**Crystals that contain platinum, product of resistivity and mean free path, shear modulus and density of states near the Fermi level**

10 crystals that contain platinum, product of resistivity and mean free path, shear modulus and density of states near the Fermi level. All values calculated with r2SCAN in the unnamed code.

```
crystal,resistivity × mean free path (×10⁻¹⁶ Ω m²),shear modulus (GPa),DOS within 0.2 eV of the Fermi level (states/eV per atom)
TiPtRuSi2 (I-4m2),12.7,74,0.493
HfPtRuSi2 (I-4m2),13.5,98,0.338
PtRuW2 (Pmm2),8.5,159,0.723
PtIrWMo (Pmm2),10.1,185,0.481
PtIrW2 (Pmm2),10.4,192,0.448
AuPt (P4/mmm),8.1,33,0.681
CuPtIrRu (P3m1),6.2,103,0.968
PtSi2 (Pnnm),17.9,77,0.311
Al4Pt (I4/mmm),9.9,57,0.361
ZnPt3 (Cu3Au type),6.7,75,0.835
```

For these crystals, shear modulus and product of resistivity and mean free path are not related in any evident way. The highest shear modulus belongs to PtIrW2, at 192 GPa. The lowest belongs to AuPt, at 33 GPa.